# Computed maximum atomic spin moments for crystals of space group P-4m2

For 15 crystals of space group P-4m2, we calculated the maximum atomic spin moments with r2SCAN, using VASP, and the results are collected in the table below. Before these calculations, the structures had been relaxed with PBEsol. The mean atomic mass is included for reference and is obtained from the formula alone, not from the calculations.

| crystal | max. spin moment of an atom (μB) | mean atomic mass (u) |
|---|---|---|
| Ca2ZrMnBi4 | 3.9 | 133 |
| FeCoNi3Pt3 | 3.3 | 110 |
| Co2Ni3Ru3 | 1.8 | 75 |
| Mn3In2Ru3C2 | 3.1 | 72 |
| Co3Ni3Ru2 | 1.9 | 69 |
| Fe2Co2Ni7Cu | 3.0 | 59 |
| Fe3Co2Ni3 | 2.9 | 58 |
| TaVO4 | 1.9 | 49 |
| TiWO4 | 0.4 | 49 |
| RbVCuN2 | 1.1 | 46 |
| ZnCuO2 | 0.6 | 40 |
| KVCuN2 | 1.1 | 36 |
| ZrTi2NbO8 | 0.3 | 34 |
| NaVCuN2 | 1.1 | 33 |
| VAlN2 | 1.8 | 26 |

The maximum atomic spin moment ranges from 0.3 μB for ZrTi2NbO8 up to 3.9 μB for Ca2ZrMnBi4. There is a broad tendency for the maximum atomic spin moment to be larger in crystals whose mean atomic mass is higher. The trend does not hold for TiWO4 and VAlN2. Although the mean atomic mass of TiWO4, 49 u, is higher than that of VAlN2, 26 u, its maximum atomic spin moment is smaller, at 0.4 μB against 1.8 μB.